**Point defects in crystals that contain oxygen: distance to the site's neighbours and change in volume per atom**

The table lists the distance to the site's neighbours and change in volume per atom of 7 point defects in crystals that contain oxygen. All values were calculated with MACE-MPA-0 in MACE 0.3.16.

```
crystal     crystal structure                      defect  mean distance to neighbours (Å)  change in volume (%)
ScAlO3                    R32                    12.5% Mg                           2.1239                 1.987
NiO                 rock salt  Bi-doped, cell of 32 atoms                           2.3165                 4.934
ZrHfGe2O8                 I-4  Al-doped, cell of 24 atoms                           1.8178                 0.159
Ca4As2O                I4/mmm                      25% Sn                           3.2887                 4.287
Mg4ZnO5                  C2/m                       10% F                           2.2819                 3.229
ScTaO4                  I-4m2                     12.5% F                           2.2598                 1.180
Ba3Ta2CdO9              P-3m1  Nb-doped, cell of 30 atoms                           2.0401                 0.242
```

The distance to the site's neighbours and the change in volume per atom tend to rise together. For Ca4As2O with 25% Sn and Bi-doped NiO the order is not as expected. Ca4As2O with 25% Sn has a larger distance to the site's neighbours (3.2887 Å against 2.3165 Å) and a smaller change in volume per atom (4.287 % against 4.934 %). The largest distance to the site's neighbours in the table is that of Ca4As2O with 25% Sn, 3.2887 Å. The smallest is that of Al-doped ZrHfGe2O8, 1.8178 Å. Mg4ZnO5 with 10% F and ScTaO4 with 12.5% F are close in distance to the site's neighbours (2.2819 Å, 2.2598 Å) but not in change in volume per atom (3.229 %, 1.180 %).